## Calculated maximum zone-centre phonon frequency without LO shift and elastic constant C11 for crystals of space group Fm-3m that contain molybdenum

Using MACE with MACE-MPA-0, the maximum zone-centre phonon frequency without LO shift and elastic constant C11 were calculated for 6 crystals of space group Fm-3m that contain molybdenum, and the results are collected in the table below.

```
crystal	max. phonon at Γ, no LO shift (cm⁻¹)	C11 (GPa)
Nb3Mo	230	347
Cd2MoSiO6	828	266
Cd6Mo	172	109
Ti3Mo	236	106
Ag3Mo	153	92
Cs2ZnMoF6	476	29
```

The elastic constant C11 and the maximum zone-centre phonon frequency without LO shift do not seem to be related in any clear way for these crystals. The highest elastic constant C11 is found for Nb3Mo and the lowest for Cs2ZnMoF6, with values of 347 GPa and 29 GPa.